**Crystals of space group P2/m and their lattice parameter b and density of states near the Fermi level**

The table lists 9 crystals of space group P2/m together with their lattice parameter b and density of states near the Fermi level, as calculated with PBE+D3(BJ) in GPAW 26.7.0. Whether all of these crystals can be made is not something these calculations tell us, and some are known only on paper.

```
crystal     b (Å)  DOS within 0.2 eV of the Fermi level (states/eV per atom)
NbSbSe4      3.67                                                      0.218
ZrHfAs2Br2   3.54                                                      0.294
HfTaSe2S2    3.50                                                      0.339
ZrTaSe4      3.57                                                      0.370
TaSnSe2S2    3.55                                                      0.388
VBiSe4       3.64                                                      0.541
TiVS4        3.25                                                      0.568
HfMoSe4      3.48                                                      0.595
NbAlBi2Cl2   3.16                                                      0.643
```

The density of states near the Fermi level ranges from 0.218 states/eV per atom for NbSbSe4 up to 0.643 states/eV per atom for NbAlBi2Cl2. As a rough rule here, the higher the density of states near the Fermi level, the smaller the lattice parameter b. The trend does not hold for VBiSe4 compared with ZrHfAs2Br2. With 0.541 states/eV per atom against 0.294 states/eV per atom, VBiSe4 has the higher density of states near the Fermi level, but its lattice parameter b of 3.64 Å is larger than that of ZrHfAs2Br2, which is 3.54 Å.